Substitution energy, change in volume per atom and distance to the site's neighbours of indium-doped crystals from calculation

Calculated substitution energy, change in volume per atom and distance to the site's neighbours of 19 indium-doped crystals are collected in the table. All values were obtained with PET-OMat-S in UPET 0.3.1.

```
crystal     crystal structure                                                                defect  substitution energy (eV)  change in volume (%)  mean distance to neighbours (Å)
ZnAl2                   P-3m1                                            In-doped, cell of 24 atoms                       0.8                   3.2                           2.9326
Si3Ge                  Pmc2_1                                            In-doped, cell of 32 atoms                       1.1                   1.6                           2.5579
ZrHfTi2Si4                P-1                                            In-doped, cell of 32 atoms                       1.9                   2.1                           2.7858
Al5Mo                  P6_322                                            In-doped, cell of 36 atoms                       1.3                   1.3                           2.8509
CdPb3Se4                 R-3m                                            In-doped, cell of 32 atoms                       0.4                  −1.0                           2.9823
Zn3Si2GeN6               P31m                                            In-doped, cell of 36 atoms                       2.6                   2.7                           2.1653
TiTaAlC                 P-3m1                                            In-doped, cell of 32 atoms                       0.5                   1.1                           3.0185
Si3GeSn2N8                 C2                                            In-doped, cell of 28 atoms                       4.1                   4.7                           2.1086
NaSnN                  P6_3mc                                            In-doped, cell of 24 atoms                       0.6                   0.1                           2.2746
PtSb2                    Pa-3                                            In-doped, cell of 24 atoms                       0.6                   0.2                           2.7918
Al4C3                    R-3m                                            In-doped, cell of 63 atoms                       2.2                   1.1                           2.0827
HfSi2SnO8               I-4m2                                            In-doped, cell of 36 atoms                       7.1                   4.4                           1.9871
CdS                  wurtzite                                            In-doped, cell of 36 atoms                       0.4                   0.3                           2.5246
ZnAl                  WC type                                            In-doped, cell of 36 atoms                       0.6                   1.8                           2.9285
SnPbSeS                   R3m                                            In-doped, cell of 28 atoms                       0.1                  −0.5                           2.9857
SiC               zinc blende                                            In-doped, cell of 54 atoms                       4.2                   2.0                           2.1265
TaSiC2                   P3m1  In-doped, +1.5% biaxial strain in the (0001) plane, cell of 32 atoms                       1.9                   0.6                           2.2352
Si3GeC2                    Cm                                            In-doped, cell of 24 atoms                       2.1                   3.4                           2.1889
ScSnSe2I                I-4m2                                            In-doped, cell of 25 atoms                      −0.1                   0.0                           3.1258
```

A higher substitution energy is, in most cases, accompanied by a smaller distance to the site's neighbours. Compared with In-doped CdS, In-doped ZnAl2 has a higher substitution energy (0.8 eV against 0.4 eV) but a larger distance to the site's neighbours (2.9326 Å against 2.5246 Å), contrary to the trend. A further exception involves In-doped Al5Mo and In-doped NaSnN: In-doped Al5Mo has the higher substitution energy (1.3 eV against 0.6 eV for In-doped NaSnN), while its distance to the site's neighbours (2.8509 Å) is larger than that of In-doped NaSnN (2.2746 Å). For the 3 crystals that contain selenium, the mean distance to the site's neighbours is 3.0313 Å. The remaining crystals average 2.4725 Å.

Defect energies are for neutral defects, with atoms exchanged with the pure elements.